### Table of band gaps for crystals of space group I4mm that contain oxygen

We calculate the band gaps of 7 crystals of space group I4mm that contain oxygen. We use vdW-DF-cx and run the calculations in VASP 6.6.1. The table below shows the results. We take the structures as relaxed with r2SCAN. Mean atomic mass is a property of the formula. It is not an output of the calculations.

| crystal | mean atomic mass (u) | band gap (eV) |
|---|---|---|
| Ca3HfGeO7 | 40 | 3.01 |
| TaVO5 | 45 | 0.15 |
| Sr3HfTiO7 | 50 | 1.85 |
| TaNbO5 | 51 | 1.31 |
| Sr3HfGeO7 | 52 | 2.78 |
| TaSbO5 | 55 | 1.99 |
| Ba3HfGeO7 | 65 | 2.48 |

We find no clear link between the mean atomic mass and the band gap in these crystals. The 3 crystals that contain germanium have a mean band gap of 2.76 eV. The others have a mean of 1.32 eV. Go down the group in the series Ca3HfGeO7 3.01 eV, Sr3HfGeO7 2.78 eV, Ba3HfGeO7 2.48 eV. The band gap goes down step by step. The band gap of Ca3HfGeO7 is 3.01 eV. This is the largest value here. The smallest value belongs to TaVO5, at 0.15 eV.